**Band gaps across crystals that contain oxygen**

We calculated the band gaps for 12 crystals that contain oxygen, using RS-DDH in VASP, and collected the results in the table that follows. All crystal structures had been relaxed with PBEsol before these calculations were run. Unlike the other columns, the mean atomic mass follows from the formula alone.

```
crystal,structure,mean atomic mass (u),band gap (eV)
NbCuO3,C2/m,40.9,2.263
Zr2N2O,I4/mmm,45.3,2.867
AgNbO3,C2/m,49.8,3.234
Hf2N2O,I4/mmm,80.2,3.274
Ti2N2O,Cmc2_1,27.9,3.455
Li2Ga2TeO3,C2,41.1,3.562
KTaO3,cubic perovskite,53.6,3.896
KTaO3,Cmmm,53.6,4.153
GdGa3O6,R3,46.2,4.917
LiNbO3,C2/m,29.6,5.039
KTaO3,R-3,53.6,7.305
Si2N2O,Cmc2_1,20.0,7.673
```

Of all the crystals here, the band gap is largest for Si2N2O (7.673 eV) and smallest for NbCuO3 (2.263 eV). If you try to line up the mean atomic masses against the band gaps, no clear pattern comes out for these crystals.